Films with (110) faces: calculated band gap, ionisation energy and electron affinity

I calculated the band gap, ionisation energy and electron affinity of 6 films with (110) faces with HISS+SOC in the unnamed code and list the results in the table below. The structures used here had been relaxed beforehand with HSE06, a different method.

| crystal | crystal structure | film | band gap (eV) | ionisation energy (eV) | electron affinity (eV) |
|---|---|---|---|---|---|
| GaAlSb2(110) | I-42d | 17.4 Å | 1.2 | 5.1 | 3.9 |
| Bi2SeO6(110) | Ccce | 5.3 Å | 4.6 | 7.7 | 3.1 |
| Ba4P2O(110) | Cmce | 9.7 Å | 1.5 | 2.8 | 1.3 |
| GaAlAs2(110) | I-42d | 14.0 Å | 1.7 | 5.8 | 4.1 |
| Mg2SbN3(110) | Cmc2_1 | 10.2 Å | 3.0 | 6.6 | 3.6 |
| CdSiP2(110) | I-42d | 10.0 Å | 2.0 | 6.2 | 4.2 |

Of all entries, Bi2SeO6(110) has the largest band gap (4.6 eV) and GaAlSb2(110) the smallest (1.2 eV). Crystals with a larger band gap tend to have a higher ionisation energy as well. An exception: Ba4P2O(110) has a larger band gap than GaAlSb2(110) (1.5 eV against 1.2 eV), yet its ionisation energy of 2.8 eV is lower than the 5.1 eV of GaAlSb2(110).